Computed bulk modulus and density of crystals of space group P3m1

The table lists 11 crystals of space group P3m1 together with their bulk modulus and density, calculated with SevenNet-l3i5 in SevenNet 0.13.0.

```
crystal,bulk modulus (GPa),density (g/cm³)
Hf3CrMo2N6,238,11.034
ZrWC,192,10.891
GaAuPdSn,84,10.029
Ga2Cu9Au,129,9.531
HfTiSbP,117,8.080
Mn2HgTe2Se,41,5.746
Zn2TeSe,50,5.244
Al2Ga4As3N3,73,4.914
Al2InSb3,42,4.583
Al2InSb2As,50,4.476
GaCuS2,69,4.248
```

Crystals with a higher density tend to have a higher bulk modulus as well. Of Mn2HgTe2Se and GaCuS2, it is Mn2HgTe2Se that has the higher density (5.746 g/cm³, against 4.248 g/cm³ for GaCuS2). Its bulk modulus, however, is lower: 41 GPa against 69 GPa. The density ranges from 4.248 g/cm³ for GaCuS2 to 11.034 g/cm³ for Hf3CrMo2N6.